### Calculated mean nearest-neighbour distance, elastic constant C13 and longitudinal speed of sound of crystals that contain sulfur

PET-OMat-S+D3(BJ) calculations in UPET 0.3.1 give the mean nearest-neighbour distance, elastic constant C13 and longitudinal speed of sound shown below for 18 crystals that contain sulfur.

```
crystal    structure  mean nearest-neighbour distance (Å)  C13 (GPa)  longitudinal speed of sound (km/s)
YScB2S6          R-3                               1.9787         56                                6.23
LiBS2          I-42d                               2.0387         60                                7.21
Zn3BeSeS3        R3m                               2.2150         44                                5.48
LiGa2AgS4      I-42m                               2.3332         46                                4.78
Zn2HgS3          R3m                               2.3615         47                                4.32
MgZn2SeS2       P3m1                               2.3619         41                                5.02
Au3SbS3          R3c                               2.3634         46                                2.82
Zn3TeS2         P3m1                               2.3744         38                                4.52
CdZnS2          P3m1                               2.3837         46                                4.56
Zn4TeSe2S      P-42m                               2.4220         50                                4.31
MgZn4Se4S        R3m                               2.4257         37                                4.50
Zn4Te2SeS      P-42m                               2.4523         45                                4.08
Cd3HgSe3S        R3m                               2.5936         37                                3.41
Cd2TeS          P3m1                               2.6145         35                                3.42
Cd2TeS         I-42d                               2.6204         42                                3.45
Hg2TeS          P3m1                               2.6330         35                                2.71
Cd4Te2SeS      P-42m                               2.6468         41                                3.39
La2Se2S        P-6m2                               2.8871         12                                3.77
```

A higher longitudinal speed of sound mostly goes with a smaller mean nearest-neighbour distance. Compared with Au3SbS3, Zn4Te2SeS has a higher longitudinal speed of sound (4.08 km/s, 2.82 km/s) and still a larger mean nearest-neighbour distance (2.4523 Å, 2.3634 Å). The longitudinal speed of sound spans from 2.71 km/s for Hg2TeS to 7.21 km/s for LiBS2.